### Mean nearest-neighbour distance, minimum direct gap and effective hole mass in crystals that contain silicon

Here we compare mean nearest-neighbour distance, minimum direct gap and effective hole mass for 7 crystals that contain silicon. The values come from calculations with PBE, run in VASP 6.6.1.

| crystal | mean nearest-neighbour distance (Å) | minimum direct gap (eV) | hole mass (mₑ) |
|---|---|---|---|
| Si2TeS3 (C2) | 2.221 | 2.213 | 1.879 |
| Zr5SiN8 (F-43m) | 2.024 | 0.938 | 0.751 |
| Hf2SiSnO8 (Cmm2) | 1.931 | 2.728 | 2.036 |
| Si2GeSn3N8 (C2) | 1.823 | 1.016 | 1.577 |
| Si2GeSn3O12 (P2) | 1.753 | 1.928 | 2.997 |
| HfSiO4 (I4_1/amd) | 1.720 | 5.673 | 2.381 |
| Si3SnO8 (P3m1) | 1.640 | 3.061 | 2.176 |

The largest mean nearest-neighbour distance belongs to Si2TeS3 (2.221 Å). The smallest mean nearest-neighbour distance belongs to Si3SnO8 (1.640 Å). Effective hole mass and mean nearest-neighbour distance tend to move in opposite directions. Where the effective hole mass is larger, the mean nearest-neighbour distance is mostly smaller. Not every crystal fits. Si2GeSn3O12 has a larger effective hole mass than Si3SnO8 (2.997 mₑ against 2.176 mₑ), but a larger mean nearest-neighbour distance (1.753 Å against 1.640 Å). Not all of these crystals may be possible to make. The calculations do not settle this, and some exist only on paper.